The table below lists maximum atomic spin moment and defect formation energy for 6 point defects in crystals that contain gallium. These are calculated values, obtained with PBE using Quantum ESPRESSO.

| crystal | crystal structure | defect | max. spin moment of an atom (μB) | defect formation energy (eV) |
|---|---|---|---|---|
| Al4GaP5 | I-4 | P vacancy (next to 4 Al), cell of 29 atoms | 0.0 | 4.3 |
| Al3Ga2InN6 | Cm | N vacancy (site 2 of 6), cell of 35 atoms | 0.1 | 4.4 |
| GaTe | – | Ga vacancy, sheet, cell of 35 atoms | 0.1 | 1.7 |
| Al2GaN3 | Cm | Ga vacancy (site 2 of 2), cell of 35 atoms | 0.5 | 7.0 |
| GaInN2 | P3m1 | In vacancy (site 2 of 3), cell of 35 atoms | 0.6 | 5.9 |
| GaIn3N4 | P3m1 | Ga vacancy, cell of 31 atoms | 0.6 | 5.9 |

If you compare maximum atomic spin moments and defect formation energies, the crystals with the larger maximum atomic spin moments mostly also have the higher defect formation energies. The In vacancy in GaInN2 goes against this. Its maximum atomic spin moment is larger than that of the Ga vacancy in Al2GaN3 (0.6 μB against 0.5 μB), yet its defect formation energy is lower (5.9 eV against 7.0 eV). For clarity, these are neutral defects, and the energies assume atoms are exchanged with the pure elements.